# Crystals of space group R-3m that contain arsenic compared by shear modulus, longitudinal speed of sound, elastic constant C12 and elastic constant C13

Calculated values only: shear modulus, longitudinal speed of sound, elastic constant C12 and elastic constant C13 of 8 crystals of space group R-3m that contain arsenic, obtained with UPET at the PET-OMat-S level.

```json
[
  {"crystal": "Rh4SnAs", "shear modulus (GPa)": 40.4, "longitudinal speed of sound (km/s)": 4.7, "C12 (GPa)": 142, "C13 (GPa)": 143.13},
  {"crystal": "ScVAs2", "shear modulus (GPa)": 43.8, "longitudinal speed of sound (km/s)": 5.2, "C12 (GPa)": 56, "C13 (GPa)": 72.45},
  {"crystal": "Al2AsP", "shear modulus (GPa)": 48.3, "longitudinal speed of sound (km/s)": 6.5, "C12 (GPa)": 60, "C13 (GPa)": 69.96},
  {"crystal": "Ga2AsP", "shear modulus (GPa)": 30.1, "longitudinal speed of sound (km/s)": 4.6, "C12 (GPa)": 53, "C13 (GPa)": 59.11},
  {"crystal": "Ga4As3", "shear modulus (GPa)": 6.0, "longitudinal speed of sound (km/s)": 3.2, "C12 (GPa)": 48, "C13 (GPa)": 48.57},
  {"crystal": "NaAsSe2", "shear modulus (GPa)": 23.5, "longitudinal speed of sound (km/s)": 4.0, "C12 (GPa)": 23, "C13 (GPa)": 22.77},
  {"crystal": "LiAsSe2", "shear modulus (GPa)": 27.3, "longitudinal speed of sound (km/s)": 4.1, "C12 (GPa)": 27, "C13 (GPa)": 21.11},
  {"crystal": "Rb3Ag3As2", "shear modulus (GPa)": 6.4, "longitudinal speed of sound (km/s)": 2.4, "C12 (GPa)": 9, "C13 (GPa)": 15.89}
]
```

Of all entries, Al2AsP has the highest longitudinal speed of sound (6.5 km/s) and Rb3Ag3As2 the lowest (2.4 km/s). A higher longitudinal speed of sound tends to come with a higher shear modulus in this set. Compare Ga4As3 with Rb3Ag3As2. The longitudinal speed of sound of Ga4As3 is 3.2 km/s, that of Rb3Ag3As2 2.4 km/s, and yet the shear modulus of Ga4As3 (6.0 GPa) is lower than that of Rb3Ag3As2 (6.4 GPa).